Computed band gaps of crystals that contain iodine

The table gives band gaps of 13 crystals that contain iodine. These are calculated values, obtained with WC in GPAW. The input structures had already been relaxed using r2SCAN. The mean atomic mass is not a calculated result. It follows from the formula.

```
crystal,structure,mean atomic mass (u),band gap (eV)
LiIO3,P6_3,36.4,3.6
Sr2IBrCl2,P-6m2,75.5,3.0
Sr2IBr2Cl,P3m1,82.9,3.1
Sr2IBr3,P-6m2,90.3,3.1
Ba2HI2F,P-4m2,91.4,3.5
BaIF,P4/nmm,94.4,3.9
Cs2TiI3Br3,R3m,103.8,0.9
CsGeI2Br,P4/mmm,107.8,0.4
CsSnI2Br,P4/mmm,117.1,0.3
CsTlICl,P4mm,124.9,2.6
Cs2PtI6,Fm-3m,135.8,0.5
BiSeI,Pnma,138.3,1.4
Tl2SnI6,Fm-3m,143.2,0.0
```

In most cases, a larger band gap goes with a lower mean atomic mass. An exception: BaIF has a larger band gap than Sr2IBrCl2 (3.9 eV, 3.0 eV), but a higher mean atomic mass (94.4 u, 75.5 u). The band gap ranges from 0.0 eV for Tl2SnI6 to 3.9 eV for BaIF.